## Calculated lattice parameter a and formation energy for crystals of space group P6_3mc that contain carbon

We calculate the lattice parameter a and formation energy of 16 crystals of space group P6_3mc that contain carbon with SevenNet-0 in SevenNet and collect the values in the table below.

```
crystal  a (Å)  formation energy (eV/atom)
TaSiC2   3.223                       −0.12
CuSeCN   4.004                        0.18
SiC      3.095                       −0.28
TiSi2C3  3.144                       −0.26
YNbInC   3.361                       −0.46
HfSi2C3  3.226                       −0.19
CuCSN    3.853                        0.09
SnC      3.588                        0.74
ErNbInC  3.347                       −0.49
SiCO4    4.880                       −1.74
LaNbInC  3.376                       −0.33
GeC      3.250                        0.41
NbSiC2   3.217                       −0.06
TiNbInC  3.173                       −0.62
SnPb2C   3.704                        0.86
Si2GeC3  3.151                       −0.04
```

SiCO4 has the largest lattice parameter a in the table, 4.880 Å, and SiC the smallest, 3.095 Å. Knowing the lattice parameter a tells us little about the formation energy here. SiC 3.095 Å, GeC 3.250 Å, SnC 3.588 Å: each step moves one element down its group, and each step raises the lattice parameter a.